## Table of band gap and ionisation energy for films that contain lithium

Below you'll find 6 films that contain lithium with their band gap and ionisation energy. These are calculated values. The method was HSE06, run in VASP 6.6.1. The crystal structures had been relaxed beforehand with r2SCAN, a different method from the one used here.

| crystal | crystal structure | film | band gap (eV) | ionisation energy (eV) |
|---|---|---|---|---|
| Li5NCl2(11-20) | R-3m | 7.2 Å | 2.5 | 4.1 |
| LiTaO2(11-20) | P6_3/mmc | 4.3 Å | 0.3 | 3.2 |
| LiTaO3(11-20) | R3c | 10.4 Å | 5.0 | 7.9 |
| Li2SnF6(10-10) | P-31m | 17.5 Å | 7.8 | 10.6 |
| Li2TiF6(001) | P4_2/mnm | 18.1 Å | 6.7 | 10.0 |
| LiSbO3(11-20) | R-3 | 10.4 Å | 3.9 | 8.5 |

Crystals with a larger band gap mostly have a higher ionisation energy as well. It is a tendency, not a strict rule. Against this, LiTaO3(11-20) has a larger band gap than LiSbO3(11-20) (5.0 eV against 3.9 eV). Its ionisation energy, 7.9 eV, is lower than that of LiSbO3(11-20), 8.5 eV. For the 3 crystals that contain oxygen, I get a mean band gap of 3.1 eV. The remaining ones give 5.7 eV.